Table of minimum direct gap, electron affinity and ionisation energy for films with (100) faces that contain oxygen

6 films with (100) faces that contain oxygen were calculated with optB86b-vdW in VASP. The table gives their minimum direct gap, electron affinity and ionisation energy. The crystal structures had been relaxed with PBE before these calculations.

```json
[
  {"crystal": "HfGeO4(100)", "crystal structure": "Cmmm", "film": "9.8 Å", "minimum direct gap (eV)": 0.58, "electron affinity (eV)": 7.33, "ionisation energy (eV)": 7.92},
  {"crystal": "SiGeO4(100)", "crystal structure": "P2_1", "film": "13.2 Å", "minimum direct gap (eV)": 1.07, "electron affinity (eV)": 6.01, "ionisation energy (eV)": 7.08},
  {"crystal": "TiO2(100)", "crystal structure": "rutile", "film": "4.6 Å", "minimum direct gap (eV)": 3.15, "electron affinity (eV)": 4.99, "ionisation energy (eV)": 8.15},
  {"crystal": "TiSiO4(100)", "crystal structure": "Pmn2_1", "film": "8.5 Å", "minimum direct gap (eV)": 2.13, "electron affinity (eV)": 4.31, "ionisation energy (eV)": 6.44},
  {"crystal": "ZrGeO4(100)", "crystal structure": "I-4m2", "film": "7.7 Å", "minimum direct gap (eV)": 2.91, "electron affinity (eV)": 4.21, "ionisation energy (eV)": 6.85},
  {"crystal": "SiO2(100)", "crystal structure": "P4_12_12", "film": "5.1 Å", "minimum direct gap (eV)": 5.60, "electron affinity (eV)": 3.15, "ionisation energy (eV)": 8.70}
]
```

SiO2(100) has the largest minimum direct gap in the table, 5.60 eV, and HfGeO4(100) the smallest, 0.58 eV. The electron affinity and the minimum direct gap tend to move in opposite directions across the table. Counterexample: TiO2(100), electron affinity 4.99 eV, minimum direct gap 3.15 eV, against TiSiO4(100), electron affinity 4.31 eV, minimum direct gap 2.13 eV. The electron affinity is larger for TiO2(100), the minimum direct gap larger. The 3 crystals that contain germanium have a mean minimum direct gap of 1.52 eV, the others one of 3.63 eV.